# Density of states near the Fermi level and maximum atomic spin moment across crystals that contain nitrogen

The table below lists the density of states near the Fermi level and maximum atomic spin moment of 11 crystals that contain nitrogen. All values were calculated with MS2 in VASP 6.6.1. Structural relaxation preceded these calculations and was done with PBEsol.

| crystal | structure | DOS within 0.2 eV of the Fermi level (states/eV per atom) | max. spin moment of an atom (μB) |
|---|---|---|---|
| ZrCrN2 | P-6m2 | 0.375 | 2.87 |
| CrN | rock salt | 0.566 | 2.71 |
| Co2NCl | P3m1 | 0.484 | 1.84 |
| Er3AlN | Pm-3m | 1.222 | 2.77 |
| CrMoN3F3 | Cm | 0.097 | 1.21 |
| Dy3AlN | Pm-3m | 1.667 | 4.68 |
| TaNbCrN3 | Imm2 | 0.347 | 2.50 |
| Mn2NCl | P3m1 | 0.227 | 3.30 |
| Ti4TaN5 | P-6m2 | 0.381 | 0.63 |
| NbCrWN3 | Imm2 | 0.351 | 2.62 |
| Cu2NCl | P3m1 | 0.585 | 0.28 |

No clear trend connects the maximum atomic spin moment with the density of states near the Fermi level here. The density of states near the Fermi level ranges from 0.097 states/eV per atom for CrMoN3F3 to 1.667 states/eV per atom for Dy3AlN.